Table: formation energy, lattice parameter a and density of crystals of space group I-43m

The table lists formation energy, lattice parameter a and density for 6 crystals of space group I-43m, calculated with SevenNet-l3i5+D3(BJ) in SevenNet 0.13.0. The atomic mass column is taken from the formula and was not calculated.

```
crystal,formation energy (eV/atom),a (Å),mean atomic mass (u),density (g/cm³)
Na3SbTe4,-0.561,7.7755,88,5.0
Na3SbSe4,-0.761,7.2965,63,4.3
Na3SbO4,-1.578,5.9711,32,4.0
Al6Cd4SO12,-2.352,8.8878,36,4.0
Mg4Al6SO12,-2.855,8.5829,21,2.5
Ca4Al6SO12,-3.034,9.0381,24,2.5
```

The formation energy tends to fall as the lattice parameter a rises, with some exceptions. The comparison between Na3SbTe4 and Na3SbO4 breaks the pattern. The lattice parameter a is 7.7755 Å for Na3SbTe4 and 5.9711 Å for Na3SbO4, but the formation energy of Na3SbTe4, −0.561 eV/atom, is higher than the −1.578 eV/atom found for Na3SbO4.